# Comparing defect formation energy, outward shift of the neighbours and maximum shift of a host atom in point defects in crystals that contain germanium

Here we look at 14 point defects in crystals that contain germanium. For each one, the table gives the defect formation energy, outward shift of the neighbours and maximum shift of a host atom, calculated with PET-OMAD-S using UPET 0.3.1.

```
crystal     crystal structure                                                                                     defect  defect formation energy (eV)  mean outward shift of neighbours (Å)  max. shift of a host atom (Å)
Si2Ge2SnC                P3m1  Si-on-Ge antisite (3-fold site), −2% biaxial strain in the (0001) plane, cell of 54 atoms                        -0.049                                 -0.03                           0.03
Si5Ge3                     Cm                                          Ge-on-Si antisite (site 2 of 5), cell of 32 atoms                        -0.019                                  0.04                           0.04
Si4Ge3                     Cm                                          Si-on-Ge antisite (site 1 of 6), cell of 28 atoms                         0.016                                 -0.04                           0.04
Si3GeSn2                 P3m1                                Ge-on-Si antisite (next to 3 Si and 1 Sn), cell of 24 atoms                        -0.117                                  0.04                           0.04
SiGe2C                   P3m1                                          Ge-on-Si antisite (next to 4 C), cell of 32 atoms                         0.638                                  0.08                           0.08
SrCu2Ge2               I4/mmm                                                               Cu vacancy, cell of 24 atoms                         0.849                                 -0.04                           0.09
PdPt7Si7Ge                 Pm                                                 Si vacancy (site 4 of 7), cell of 31 atoms                         1.350                                  0.01                           0.10
Ca2Pd3Ge                 R-3m                                                        Ca-on-Ge antisite, cell of 24 atoms                         2.202                                  0.10                           0.12
LaIr3Ge2               P6/mmm                                                               Ge vacancy, cell of 35 atoms                         1.953                                 -0.01                           0.14
Si2GeC                   P3m1                                                         Si-on-C antisite, cell of 36 atoms                        -0.392                                  0.29                           0.31
Si3GeC2                  Pmm2                                                  C vacancy (site 1 of 3), cell of 23 atoms                         2.180                                 -0.04                           0.52
SiGe2Sn                    Pm                                                 Ge vacancy (site 6 of 6), cell of 23 atoms                         1.461                                 -0.31                           0.54
SiGe3                  P2_1/m                                                 Ge vacancy (site 3 of 3), cell of 31 atoms                         2.204                                 -0.45                           0.55
Si3Ge4Sn                 Amm2                                                               Sn vacancy, cell of 31 atoms                         1.814                                 -0.48                           0.66
```

Comparing any two crystals in the table, the one with the larger maximum shift of a host atom will usually have the higher defect formation energy too. This is a general pattern rather than a rule without exceptions. One exception is given by the Si-on-C antisite in Si2GeC and the Ge-on-Si antisite in SiGe2C, with values of maximum shift of a host atom of 0.31 Å and 0.08 Å and values of defect formation energy of -0.392 eV and 0.638 eV. Here the crystal with the larger maximum shift of a host atom, the Si-on-C antisite in Si2GeC, has the lower defect formation energy. Among these crystals, the maximum shift of a host atom is largest for the Sn vacancy in Si3Ge4Sn, where it reaches 0.66 Å. It is smallest for the Si-on-Ge antisite in Si2Ge2SnC, at 0.03 Å.

All defects in this section are neutral. Their energies refer to atoms being exchanged with the pure elements.